SevenNet 0.13.0 was used to calculate the volume per atom, formation energy, longitudinal speed of sound and transverse speed of sound of 8 crystals of three elements with SevenNet-l3i5, and the results were entered in the table.

| crystal | structure | volume per atom (Å³) | formation energy (eV/atom) | longitudinal speed of sound (km/s) | transverse speed of sound (km/s) |
|---|---|---|---|---|---|
| In2Pb2O5 | Ima2 | 16.83 | −1.269 | 3.57 | 1.8 |
| MgScGe | P6_3/mmc | 19.58 | −0.433 | 4.88 | 2.1 |
| Pd3Rh5W | Imm2 | 14.82 | −0.073 | 5.14 | 2.4 |
| CoAgP4 | P2_1/c | 15.66 | −0.152 | 5.73 | 2.4 |
| La2ScS3 | Immm | 22.74 | −2.034 | 5.14 | 2.6 |
| HfSiC2 | P3m1 | 13.29 | −0.120 | 5.72 | 2.7 |
| Co2NiRu2 | R3m | 12.45 | 0.126 | 5.13 | 2.8 |
| SrSb2O6 | P-31m | 15.05 | −1.924 | 5.33 | 2.9 |

Co2NiRu2 showed the highest formation energy in the table (0.126 eV/atom), while the lowest formation energy, −2.034 eV/atom, was found for La2ScS3. Crystals with a higher formation energy tended to have a smaller volume per atom. The tendency did not hold for MgScGe and SrSb2O6. With a higher formation energy (−0.433 eV/atom against −1.924 eV/atom), MgScGe nevertheless had the larger volume per atom of the two (19.58 Å³ against 15.05 Å³).